The electron affinity, ionisation energy and minimum direct gap of 10 films that contain indium in this table come from HSE06@PBE calculations in GPAW. The crystal structures were relaxed beforehand with r2SCAN.

| crystal | crystal structure | film | electron affinity (eV) | ionisation energy (eV) | minimum direct gap (eV) |
|---|---|---|---|---|---|
| AlIn2Sb3(010) | Imm2 | 6.8 Å | 4.2 | 4.971 | 1.33 |
| In2AsP(11-20) | R3m | 8.5 Å | 3.8 | 5.394 | 1.60 |
| MgInBr3(001) | Pnma | 15.1 Å | 3.5 | 6.151 | 2.92 |
| LiInO2(110) | I4_1/amd | 6.1 Å | 3.6 | 6.675 | 3.12 |
| In2O3(0001) | R-3c | 4.9 Å | 4.1 | 6.681 | 2.60 |
| ZnIn2Se4(101) | I-42m | 5.1 Å | 4.6 | 6.796 | 2.47 |
| AlInO3(10-10) | P6_3/mmc | 8.5 Å | 3.9 | 6.953 | 3.14 |
| GaInS3(11-20) | R3c | 9.5 Å | 5.2 | 7.170 | 2.01 |
| Cs2NaInCl6(110) | Fm-3m | 7.4 Å | 3.2 | 7.877 | 4.63 |
| TaInO4(001) | P2/c | 5.2 Å | 3.6 | 8.143 | 4.51 |

A smaller electron affinity is mostly found in crystals whose minimum direct gap is larger. Compare In2O3(0001) and In2AsP(11-20): the minimum direct gap is larger for In2O3(0001) (2.60 eV, against 1.60 eV), but the electron affinity is larger (4.1 eV, against 3.8 eV). A further exception: AlInO3(10-10) has a larger minimum direct gap than MgInBr3(001), 3.14 eV against 2.92 eV, but its electron affinity is larger, 3.9 eV against 3.5 eV. The largest electron affinity belongs to GaInS3(11-20) (5.2 eV), the smallest to Cs2NaInCl6(110) (3.2 eV).